# Computed volume per atom and density, crystals of four elements

This table holds volume per atom and density of 11 crystals of four elements, each computed with LDA using CP2K 2026.2.

| crystal | volume per atom (Å³) | density (g/cm³) |
|---|---|---|
| Sn2Pb3Te3Se2 (Imm2) | 29.456 | 7.891 |
| GaInSeS (P3m1) | 24.208 | 5.069 |
| Na2CdSnSe4 (C2/m) | 23.081 | 5.333 |
| Ga6Sb2AsP3 (P3m1) | 22.741 | 5.049 |
| Mg2Ge2AsP3 (C2) | 22.052 | 3.405 |
| AlGa3In2P6 (C2) | 21.359 | 4.222 |
| Al3GaAs2P2 (Pm) | 21.089 | 3.567 |
| ZrTiSn2O6 (Fm-3m) | 12.617 | 6.219 |
| Ag2BiPO6 (R3) | 12.139 | 7.547 |
| Sc2Al2GaN5 (Imm2) | 11.770 | 4.002 |
| Mg2ZnCuO4 (P4/mmm) | 9.223 | 5.436 |

Knowing the volume per atom of a crystal here says little about its density. For density in g/cm³, take 1.6605 times the ratio of mean atomic mass (u) to volume per atom (Å³). Of the entries, 3 contain oxygen. Their volume per atom averages 11.326 Å³, that of the others 21.970 Å³. The volume per atom ranges from 9.223 Å³ for Mg2ZnCuO4 to 29.456 Å³ for Sn2Pb3Te3Se2. With LDA, volumes usually come out slightly too small and densities slightly too large.